Calculated band gap and effective hole mass of crystals that contain germanium

PBE calculations in SIESTA give the band gap and effective hole mass of the 11 crystals that contain germanium listed here. Before these calculations, all structures had been relaxed with PBEsol. The mean atomic mass needs no calculation beyond the formula.

```
crystal,structure,band gap (eV),hole mass (mₑ),mean atomic mass (u)
SrSiGePbO6,Pmmm,0.3,0.625,49.15
Si2Ge3Sn,Imm2,0.4,0.090,65.46
Si11Ge3,Imm2,0.5,0.194,37.63
SiGe2Sn,I-42d,0.5,0.071,73.01
Si7Ge,R3m,0.5,0.200,33.65
GeSnO4,Cmmm,0.7,1.371,42.56
ZrHfSiGeO8,Imm2,1.4,1.665,41.54
TiSiGeN4,Pm,1.9,1.123,29.23
SiGe5N8,R-3m,2.2,0.763,35.95
Hf4Si2GeSnO16,P-4m2,3.7,2.774,50.73
HfSi2GeO8,P3m1,4.1,1.742,36.27
```

As a rule, where the band gap is larger, the effective hole mass is larger too. Compare SiGe2Sn with SrSiGePbO6: band gap 0.5 eV against 0.3 eV, effective hole mass 0.071 mₑ against 0.625 mₑ. The band gap of SiGe2Sn is larger, and still its effective hole mass is smaller.

SiGe5N8 and GeSnO4 also run against the tendency, since the band gap is larger for SiGe5N8 (2.2 eV against 0.7 eV) but the effective hole mass of SiGe5N8 (0.763 mₑ) is smaller than that of GeSnO4 (1.371 mₑ). For the 3 crystals that contain hafnium, the mean band gap is 3.1 eV. For the rest it is 0.9 eV.